## Calculated electron affinity, minimum direct gap and ionisation energy of films that contain nitrogen

The table lists the electron affinity, minimum direct gap and ionisation energy of 6 films that contain nitrogen, as calculated with PBEsol+D3 in SIESTA. Prior to these calculations, the structures were relaxed with PBE.

| crystal | crystal structure | film | electron affinity (eV) | minimum direct gap (eV) | ionisation energy (eV) |
|---|---|---|---|---|---|
| Sn3N4(0001) | P6_3/m | 3.5 Å | 4.82 | 1.3 | 6.0 |
| InN(11-20) | wurtzite | 7.2 Å | 4.75 | 0.7 | 5.3 |
| InAlN2(11-20) | P3m1 | 6.7 Å | 4.23 | 1.2 | 5.4 |
| Si3N4(0001) | P6_3/m | 5.9 Å | 3.96 | 2.1 | 6.1 |
| AlGa5N6(10-10) | P31m | 14.4 Å | 3.89 | 2.0 | 5.9 |
| AlN(110) | zinc blende | 6.2 Å | 3.33 | 2.7 | 5.8 |

Of all crystals in the table, InN(11-20) has the smallest minimum direct gap (0.7 eV) and AlN(110) the largest (2.7 eV). In general, the electron affinity is smaller where the minimum direct gap is larger.

This does not hold for every pair. Sn3N4(0001) has a larger minimum direct gap than InN(11-20) (1.3 eV against 0.7 eV), but a larger electron affinity (4.82 eV against 4.75 eV). Among the listed crystals, 3 contain aluminium. Their mean minimum direct gap is 2.0 eV, against 1.4 eV for the others.